Listed below are 12 crystals of space group Fm-3m together with their density of states near the Fermi level, elastic constant C12 and density. Each value is the result of a PBE calculation performed in the unnamed code.

<table>
<tr><th>crystal</th><th>DOS within 0.2 eV of the Fermi level (states/eV per atom)</th><th>C12 (GPa)</th><th>density (g/cm³)</th></tr>
<tr><td>Sc6Al2CN</td><td>0.332</td><td>46</td><td>3.3</td></tr>
<tr><td>Rb2WCl6</td><td>1.345</td><td>8</td><td>3.5</td></tr>
<tr><td>Cs2ZnMoF6</td><td>0.766</td><td>9</td><td>3.8</td></tr>
<tr><td>Y2Sc6CN</td><td>1.774</td><td>63</td><td>3.8</td></tr>
<tr><td>CaLaTi2O6</td><td>0.267</td><td>104</td><td>5.1</td></tr>
<tr><td>Lu2Sc6CN</td><td>1.723</td><td>62</td><td>5.3</td></tr>
<tr><td>Ba2NaRuO6</td><td>0.503</td><td>49</td><td>5.7</td></tr>
<tr><td>MnFeNi6</td><td>0.739</td><td>147</td><td>8.5</td></tr>
<tr><td>Fe3Sn</td><td>0.888</td><td>136</td><td>8.7</td></tr>
<tr><td>MnFePd6</td><td>0.814</td><td>138</td><td>10.5</td></tr>
<tr><td>AgAu7</td><td>0.320</td><td>124</td><td>17.2</td></tr>
<tr><td>MnFePt6</td><td>0.885</td><td>177</td><td>17.7</td></tr>
</table>

The highest elastic constant C12 in the table belongs to MnFePt6 (177 GPa), the lowest to Rb2WCl6 (8 GPa). As a rule, the crystals whose density is higher are also those whose elastic constant C12 is higher. The tendency is not without exceptions. The tendency does not hold for AgAu7 and MnFeNi6: with 17.2 g/cm³ the density of AgAu7 is higher than the 8.5 g/cm³ of MnFeNi6, while the elastic constant C12 of AgAu7, 124 GPa, is lower than that of MnFeNi6, 147 GPa.